The table lists the change in volume per atom, distance to the site's neighbours and density of states near the Fermi level of 13 point defects in crystals that contain selenium, which we calculate with PBEsol in the unnamed code.

```
crystal	crystal structure	defect	change in volume (%)	mean distance to neighbours (Å)	DOS within 0.4 eV of the Fermi level (states/eV per atom)
ScInSe2	R3m	Sb-doped, cell of 52 atoms	0.41	2.956	0.12
Cd2SnSe2S	P3m1	25% Ga	-1.60	2.757	0.20
CdSe	rock salt	S-doped, cell of 54 atoms	-0.44	2.747	0.28
Sn5Se7	C2/m	20% Bi	1.38	2.856	0.34
Cu3SbSe4	I-42m	W-doped, cell of 32 atoms	-1.47	2.374	0.34
CaPd5Se	P4/mmm	Al-doped, cell of 28 atoms	-1.96	2.773	0.36
In2Ni3Se2	R-3m	Te-doped, cell of 28 atoms	1.40	2.425	0.51
PdSe2	Pa-3	S-doped, cell of 24 atoms	-0.76	2.454	0.57
La2SeS	P4/mmm	Cl-doped, cell of 32 atoms	0.03	3.051	0.58
Mn2SeS	C2/m	P-doped, +3.6% biaxial strain in the (11-20) plane, cell of 36 atoms	-0.85	2.464	0.59
NiCu2SnSe4	I-4	Bi-doped, cell of 32 atoms	0.91	2.746	0.61
TiSe	Pnma	6.25% Sn	2.74	2.831	0.63
Ti5Se4	I4/m	Hf-doped, cell of 27 atoms	1.33	2.705	0.73
```

For these crystals, the density of states near the Fermi level tells us little about the distance to the site's neighbours: the two show no clear relation. We find nearly the same density of states near the Fermi level for S-doped PdSe2 and Cl-doped La2SeS, 0.57 states/eV per atom and 0.58 states/eV per atom, while their values of distance to the site's neighbours, 2.454 Å and 3.051 Å, differ clearly.